### Volume per atom, band gap, Young's modulus and minimum optical phonon frequency for a set of crystals that contain sulfur

The volume per atom, band gap, Young's modulus and minimum optical phonon frequency listed here for 12 crystals that contain sulfur are calculated values (rev-vdW-DF2, CP2K 2026.2).

<table>
<tr><th>crystal</th><th>structure</th><th>volume per atom (Å³)</th><th>band gap (eV)</th><th>Young's modulus (GPa)</th><th>min. optical phonon at Γ (cm⁻¹)</th></tr>
<tr><td>Al2SeS</td><td>P-6m2</td><td>23.487</td><td>1.25</td><td>50.5</td><td>27.0</td></tr>
<tr><td>HfPtSe2S2</td><td>P2/m</td><td>22.011</td><td>0.46</td><td>54.0</td><td>−91.4</td></tr>
<tr><td>WSnS4</td><td>P2/m</td><td>21.416</td><td>0.00</td><td>68.5</td><td>−46.8</td></tr>
<tr><td>PtSnS4</td><td>P3m1</td><td>21.322</td><td>0.55</td><td>64.6</td><td>30.4</td></tr>
<tr><td>TiPtSe2S2</td><td>P2/m</td><td>20.750</td><td>0.20</td><td>54.7</td><td>−195.5</td></tr>
<tr><td>HfNbS4</td><td>P2/m</td><td>20.428</td><td>0.00</td><td>80.6</td><td>74.9</td></tr>
<tr><td>LiGaS2</td><td>I-42d</td><td>20.238</td><td>2.75</td><td>55.6</td><td>100.2</td></tr>
<tr><td>NbS2</td><td>CdI2 type</td><td>19.238</td><td>0.00</td><td>86.0</td><td>219.1</td></tr>
<tr><td>ReSeS</td><td>P-6m2</td><td>18.866</td><td>0.00</td><td>51.8</td><td>19.0</td></tr>
<tr><td>PtMoS4</td><td>C2/m</td><td>18.576</td><td>0.00</td><td>80.8</td><td>−79.2</td></tr>
<tr><td>NbWMo2S8</td><td>Pmm2</td><td>18.370</td><td>0.00</td><td>98.6</td><td>31.3</td></tr>
<tr><td>PtReS4</td><td>C2/m</td><td>18.360</td><td>0.00</td><td>89.2</td><td>87.0</td></tr>
</table>

Sorting by volume per atom roughly reverses the order by Young's modulus, with lower Young's moduli mostly among crystals of larger volume per atom. An exception: WSnS4 has a larger volume per atom than ReSeS (21.416 Å³ against 18.866 Å³), yet its Young's modulus is higher (68.5 GPa against 51.8 GPa).

The Young's modulus is highest for NbWMo2S8 (98.6 GPa) and lowest for Al2SeS (50.5 GPa). Mean Young's modulus: 52.8 GPa for the 4 crystals that contain selenium, 78.0 GPa for the remaining ones.

Read negative phonon frequencies in the table as imaginary ones. One of them is enough to show that this form of the structure is not stable.